Below are the electron affinity and mean nearest-neighbour distance for 11 films with (100) faces that contain oxygen. I computed every value with PBE in Quantum ESPRESSO.

| crystal | crystal structure | film | electron affinity (eV) | mean nearest-neighbour distance (Å) |
|---|---|---|---|---|
| ZrO2(100) | P4_2/nmc | 12.7 Å | 2.23 | 2.064 |
| BaSn2PbO6(100) | I-42m | 5.8 Å | 2.93 | 2.117 |
| InCu3O2(100) | P2 | 4.6 Å | 3.49 | 1.922 |
| ZrHfO4(100) | P2_1 | 10.2 Å | 3.72 | 2.042 |
| Mg3Zn2O5(100) | C2/m | 17.5 Å | 3.88 | 2.057 |
| LuYV2O8(100) | I-4m2 | 7.1 Å | 4.30 | 1.794 |
| Zn2CdO3(100) | C2 | 5.1 Å | 4.39 | 1.957 |
| AlGaO3(100) | C2/m | 5.2 Å | 4.39 | 1.853 |
| CaMnO3(100) | Pnma | 8.0 Å | 5.27 | 1.934 |
| SnSiO4(100) | I-4 | 8.0 Å | 5.37 | 1.690 |
| GeO2(100) | rutile | 15.6 Å | 6.59 | 1.882 |

I see a tendency for the mean nearest-neighbour distance to be smaller where the electron affinity is larger. I note CaMnO3(100) as an exception. Against LuYV2O8(100), it has the larger electron affinity (5.27 eV against 4.30 eV), while its mean nearest-neighbour distance is larger (1.934 Å against 1.794 Å). The electron affinity runs from 2.23 eV for ZrO2(100) up to 6.59 eV for GeO2(100).